The table below lists the maximum atomic spin moments of 14 crystals that contain ruthenium, calculated with LDA in SIESTA. The mean atomic mass needs no calculation, since the formula alone fixes it.

| crystal | structure | mean atomic mass (u) | max. spin moment of an atom (μB) |
|---|---|---|---|
| CoRuSb2O6 | P4mm | 50 | 0.000 |
| TaRuO4 | P2_1/c | 58 | 0.002 |
| Al2CoNiRu2 | Cmmm | 62 | 0.000 |
| Al2CoCuRu2 | Cmmm | 63 | 0.648 |
| Co4NiCu2Ru | P2/m | 65 | 1.387 |
| FeRuBi2O6 | R3 | 67 | 3.410 |
| MnAlRu2 | Heusler | 71 | 2.259 |
| CoPtRu2Si4 | Pm | 71 | 0.102 |
| RuBiO3 | cubic perovskite | 72 | 0.521 |
| Co2Ru | Amm2 | 73 | 1.012 |
| CoNiRu2 | P3m1 | 80 | 1.124 |
| CoRu3 | Pmm2 | 91 | 0.000 |
| RuMo | CsCl type | 99 | 0.000 |
| CoRu2W | P-6m2 | 111 | 0.898 |

In this table, the mean atomic mass and the maximum atomic spin moment show no clear relation. With a mean atomic mass of 71 u, MnAlRu2 is very close to RuBiO3 at 72 u. In maximum atomic spin moment, however, the two are well apart, at 2.259 μB and 0.521 μB.